Work function and density of states near the Fermi level of films with (110) faces

Below are the work function and density of states near the Fermi level for 7 films with (110) faces. All values were calculated with rMS-RPBEl using VASP. Before these calculations, the structures had been relaxed with another method, r2SCAN.

| crystal | crystal structure | film | work function (eV) | DOS within 0.2 eV of the Fermi level (states/eV per atom) |
|---|---|---|---|---|
| VO2(110) | rutile | 12.8 Å | 5.358 | 0.3 |
| FeSi(110) | CsCl type | 9.7 Å | 4.833 | 0.3 |
| TiSi2(110) | Fddd | 6.2 Å | 4.781 | 0.4 |
| Ag4TeSe5(110) | I4/m | 12.3 Å | 4.662 | 0.5 |
| Mn2Al(110) | I4/mmm | 9.7 Å | 4.700 | 0.8 |
| Ta8Au(110) | I4/mmm | 20.4 Å | 4.654 | 0.9 |
| Nb8In(110) | I4/mmm | 13.9 Å | 4.350 | 1.1 |

In most cases, a crystal with a larger work function has a lower density of states near the Fermi level. Against this tendency, Mn2Al(110) has a larger work function than Ag4TeSe5(110) (4.700 eV against 4.662 eV) and still a higher density of states near the Fermi level (0.8 states/eV per atom against 0.5 states/eV per atom). With almost equal work function, 4.662 eV for Ag4TeSe5(110) and 4.654 eV for Ta8Au(110), the two crystals still differ clearly in density of states near the Fermi level, 0.5 states/eV per atom against 0.9 states/eV per atom.